Here we list 6 crystals of space group P-4m2 that contain tin together with their elastic constant C12, estimated Vickers hardness and formation energy. The values are results of MACE-MPA-0 calculations that we run in MACE.

```
crystal  C12 (GPa)  estimated Vickers hardness (GPa)  formation energy (eV/atom)
Si2GeSn         40                                 5                        0.11
SiGe2Sn         35                                 3                        0.08
Ge3Sn           31                                 4                        0.04
SiGeSn2         38                                 4                        0.08
Si3Sn           42                                 5                        0.11
GeSn2C          46                                 4                        0.50
```

As a rule, where the elastic constant C12 is higher, the formation energy is higher too. The table places GeSn2C at one end of the formation energy range, with 0.50 eV/atom, and Ge3Sn at the other, with 0.04 eV/atom.